**Point defects in crystals that contain nitrogen: distance to the site's neighbours and density of states near the Fermi level**

For 12 point defects in crystals that contain nitrogen, the distance to the site's neighbours and density of states near the Fermi level were calculated with PBEsol using VASP. The results are collected in the following table.

| crystal | crystal structure | defect | mean distance to neighbours (Å) | DOS within 0.4 eV of the Fermi level (states/eV per atom) |
|---|---|---|---|---|
| Ti8N5 | P-4m2 | F-doped, cell of 26 atoms | 2.20 | 0.607 |
| AlWN2 | P3m1 | 11.1% Co | 1.84 | 0.475 |
| ZrTi3N4 | Pm-3m | V-doped, cell of 32 atoms | 2.08 | 0.421 |
| HfTi3N4 | Pmmm | 12.5% P | 2.37 | 0.414 |
| ZrTi3NbN5 | I4mm | 20% S | 2.55 | 0.407 |
| TiN | rock salt | 12.5% Nb | 2.15 | 0.394 |
| HfTi2N3 | I4/mmm | Mo-doped, cell of 30 atoms | 2.18 | 0.391 |
| Zr3TiN4 | P4/mmm | Cl-doped, cell of 32 atoms | 2.47 | 0.390 |
| Zr4CN3 | Pm-3m | 12.5% Pb | 2.45 | 0.317 |
| ZrN | rock salt | 12.5% C | 2.27 | 0.309 |
| HfMoN2 | P-6m2 | C-doped, cell of 36 atoms | 2.23 | 0.260 |
| TaN | P-62m | C-doped, cell of 36 atoms | 2.13 | 0.090 |

The largest distance to the site's neighbours in the table belongs to ZrTi3NbN5 with 20% S (2.55 Å), whereas the smallest distance to the site's neighbours is found for AlWN2 with 11.1% Co (1.84 Å). The distance to the site's neighbours and the density of states near the Fermi level do not appear to be related in any systematic way for these crystals. With a distance to the site's neighbours of 2.20 Å, F-doped Ti8N5 is nearly matched by Mo-doped HfTi2N3 (2.18 Å) in this respect, yet the density of states near the Fermi level differs markedly, being 0.607 states/eV per atom for F-doped Ti8N5 and 0.391 states/eV per atom for Mo-doped HfTi2N3. Separating out the 5 crystals that contain zirconium gives a mean distance to the site's neighbours of 2.36 Å for this subset and 2.16 Å for the others.